Calculated Young's modulus, bulk modulus and volume per atom of crystals that contain selenium

For 14 crystals that contain selenium, the Young's modulus, bulk modulus and volume per atom given below were obtained from SevenNet-0 calculations performed with SevenNet 0.13.0.

| crystal | structure | Young's modulus (GPa) | bulk modulus (GPa) | volume per atom (Å³) |
|---|---|---|---|---|
| CaOsSeO2 | P4/mmm | 60.24 | 127.7 | 16.14 |
| Pb3Se2S | P-3m1 | 52.47 | 44.1 | 29.08 |
| MgInAsSe | R3m | 46.66 | 41.2 | 28.45 |
| GeSnSeS3 | Ima2 | 45.82 | 34.2 | 23.45 |
| Zn5Te3Se2 | Cm | 44.94 | 47.3 | 27.09 |
| Mg4Te2SeS | Pm | 41.31 | 39.5 | 29.35 |
| Mg2Hg3SeS4 | R3m | 36.19 | 46.6 | 26.24 |
| CoAg2GeSe4 | Pmn2_1 | 30.61 | 39.8 | 24.68 |
| Mg2Hg2Te3Se | Pmm2 | 30.29 | 36.5 | 33.91 |
| Hg4Se3S | Pm | 25.46 | 42.9 | 29.89 |
| ScCuSe2 | R-3m | 25.31 | 53.0 | 25.65 |
| PdSeS | P2_13 | 20.73 | 80.2 | 18.75 |
| Pd4Se5S3 | R3 | 19.64 | 78.3 | 19.14 |
| ScBiSb2Te3Se3 | Pm | 14.22 | 11.8 | 31.98 |

The volume per atom tends to be smaller where the bulk modulus is higher, although the trend is not strict. An exception is Pb3Se2S: its bulk modulus (44.1 GPa) is higher than that of GeSnSeS3 (34.2 GPa), yet its volume per atom (29.08 Å³) is larger than that of GeSnSeS3 (23.45 Å³). Averaged over the 4 crystals that contain tellurium, the bulk modulus is 33.8 GPa, and over the others 58.8 GPa. The highest bulk modulus in the table is that of CaOsSeO2, at 127.7 GPa, whereas ScBiSb2Te3Se3, at 11.8 GPa, has the lowest.